## Crystals of space group Fmm2 that contain oxygen, band gaps

The table lists the band gaps of 9 crystals of space group Fmm2 that contain oxygen, calculated with HSE06@PBE in GPAW. The structures used here are those relaxed with r2SCAN. Unlike the other columns, the mean atomic mass is fixed by the chemical formula.

```
crystal    band gap (eV)  mean atomic mass (u)
Lu3GeN3O2           3.88                 74.62
La3GeN3O2           3.29                 62.60
Y3GeN3O2            3.57                 45.93
HfSi2SnO8           5.31                 40.11
HfSi3O8             6.51                 32.56
Si3SnO8             5.45                 27.58
ZrSi3O8             6.53                 25.29
Si3GeO8             6.71                 23.74
Si3CO8              7.21                 18.69
```

Highest value of band gap: Si3CO8, 7.21 eV. Lowest value: La3GeN3O2, 3.29 eV. Crystals with a higher mean atomic mass mostly have a smaller band gap. Lu3GeN3O2 and La3GeN3O2 run against this tendency. Lu3GeN3O2 has the higher mean atomic mass, 74.62 u against 62.60 u, but its band gap, 3.88 eV, is larger than the 3.29 eV of La3GeN3O2. Mean band gap: 6.29 eV for the 6 crystals that contain silicon, 3.58 eV for the rest.